# Crystals of space group R32 that contain gold: density, mean nearest-neighbour distance and lattice parameter c

This table holds calculated values of the density, mean nearest-neighbour distance and lattice parameter c for 7 crystals of space group R32 that contain gold, obtained with PBEsol in the unnamed code. The mean atomic mass in the table is not a result of the calculations but follows from the formula.

| crystal | density (g/cm³) | mean atomic mass (u) | mean nearest-neighbour distance (Å) | c (Å) |
|---|---|---|---|---|
| YAuO3 | 8.08 | 66.77 | 2.18 | 16.0383 |
| In5Au6Bi | 12.13 | 163.74 | 2.78 | 16.5753 |
| Au5Pd | 18.22 | 181.88 | 2.83 | 14.3031 |
| AgAu5 | 17.83 | 182.12 | 2.86 | 14.3634 |
| InAu5 | 17.31 | 183.28 | 2.89 | 14.4915 |
| Au5Sn | 17.09 | 183.93 | 2.90 | 14.3979 |
| InAu6Bi5 | 13.19 | 195.13 | 2.84 | 16.5744 |

Au5Sn has the largest mean nearest-neighbour distance in the table, 2.90 Å, and YAuO3 has the smallest, 2.18 Å. In most cases, a crystal with a larger mean nearest-neighbour distance also has a higher mean atomic mass. An exception is InAu5: its mean nearest-neighbour distance of 2.89 Å is larger than that of InAu6Bi5 (2.84 Å), while its mean atomic mass of 183.28 u is lower than that of InAu6Bi5 (195.13 u).